For 8 crystals that contain selenium, the volume per atom, density and minimum direct gap were calculated with PBE+D4 using the unnamed plane-wave code, and the results are given in the following table. Unlike the other columns, the mean atomic mass was taken from the formula rather than calculated.

```
crystal  structure  volume per atom (Å³)  mean atomic mass (u)  density (g/cm³)  minimum direct gap (eV)
KLiSe       P4/nmm                24.088                  41.7             2.87                      2.7
Na2Se     P6_3/mmc                22.652                  41.7             3.05                      1.1
Sb2Se3        Pnma                26.413                  96.1             6.04                      0.8
Ga2TeSe        R3m                26.817                  86.5             5.36                      0.3
Al2TeSe        R3m                27.367                  65.1             3.95                      1.3
Zn2TeSe        R3m                25.399                  84.3             5.51                      0.6
Cd2TeSe        R3m                31.490                 107.8             5.69                      0.2
GaSe        P6_3mc                24.136                  74.3             5.12                      0.8
```

- On the whole, where the volume per atom was larger, the mean atomic mass was higher too.
- This tendency did not hold for Al2TeSe and Sb2Se3. Although Al2TeSe had the larger volume per atom (27.367 Å³ against 26.413 Å³), its mean atomic mass of 65.1 u was lower than the 96.1 u of Sb2Se3.
- No crystal in the table exceeded Cd2TeSe in volume per atom (31.490 Å³), and none fell below Na2Se (22.652 Å³).
- A mean volume per atom of 27.768 Å³ was found for the 4 crystals that contain tellurium, against 24.322 Å³ for the rest.